### Survey of minimum optical phonon frequency, formation energy and maximum zone-centre phonon frequency without LO shift across crystals of space group C2/m

The table below gives the minimum optical phonon frequency, formation energy and maximum zone-centre phonon frequency without LO shift of 9 crystals of space group C2/m, calculated with MACE-MPA-0 in MACE. The mean atomic mass is not a calculated result but follows directly from the chemical formula.

```
crystal,mean atomic mass (u),min. optical phonon at Γ (cm⁻¹),formation energy (eV/atom),"max. phonon at Γ, no LO shift (cm⁻¹)"
Zr2TiSiO8,32.20,-137.8,-3.1254,780.76
Al5Ni,32.27,87.4,-0.1265,339.91
CoNiB2,34.81,163.1,-0.2921,701.34
ZrHfO4,55.62,67.4,-3.5550,688.66
Ba2ZrRuO6,56.29,66.5,-2.4724,632.55
SrScFe4Ge4,64.65,39.1,-0.2927,218.15
Sr2LaTaN4,68.89,-240.4,-1.0742,562.67
Ni6Pt,78.18,100.2,-0.0133,256.31
Mn3FeTe4,91.38,24.3,-0.0669,153.70
```

On balance, a higher formation energy goes with a lower maximum zone-centre phonon frequency without LO shift in this set. One departure from the trend involves Al5Ni and SrScFe4Ge4. The formation energy is −0.1265 eV/atom for Al5Ni and −0.2927 eV/atom for SrScFe4Ge4, whereas the maximum zone-centre phonon frequency without LO shift is 339.91 cm⁻¹ and 218.15 cm⁻¹ respectively, so the maximum zone-centre phonon frequency without LO shift of Al5Ni is higher despite its higher formation energy. Another exception is found in CoNiB2 and Ba2ZrRuO6. Although CoNiB2 has the higher formation energy, at −0.2921 eV/atom compared with −2.4724 eV/atom, its maximum zone-centre phonon frequency without LO shift is higher, being 701.34 cm⁻¹ against 632.55 cm⁻¹ for Ba2ZrRuO6. In the phonon table, imaginary frequencies are listed as negative values. Any such entry indicates that the structure is unstable in this form.